Below are Debye temperature, maximum zone-centre phonon frequency without LO shift and shear modulus for 11 crystals of space group Pmm2. All numbers come from PBEsol calculations run in VASP 6.6.1.

```
crystal	elastic Debye temperature (K)	max. phonon at Γ, no LO shift (cm⁻¹)	shear modulus (GPa)
ZnHgTeSe	178.0	184.70	18.3
In4BiSbP2	203.3	285.79	21.1
ScAgTeS	270.8	317.29	30.9
LiScTeS	328.0	406.43	30.9
Al2SbAs	322.4	292.76	33.3
Hf3Zn	219.5	152.90	39.9
Al8As7P	395.0	415.08	40.2
YZrHf2	266.4	175.56	50.5
Si11Ge	585.1	503.88	61.0
BaZr2PbO6	433.3	708.60	72.1
BAsC2	1005.2	965.60	205.4
```

Sorting by Debye temperature puts the crystals roughly, but not strictly, in order of rising maximum zone-centre phonon frequency without LO shift. Hf3Zn and ZnHgTeSe go against this: Hf3Zn has the higher Debye temperature (219.5 K against 178.0 K), yet its maximum zone-centre phonon frequency without LO shift is lower, 152.90 cm⁻¹ against 184.70 cm⁻¹.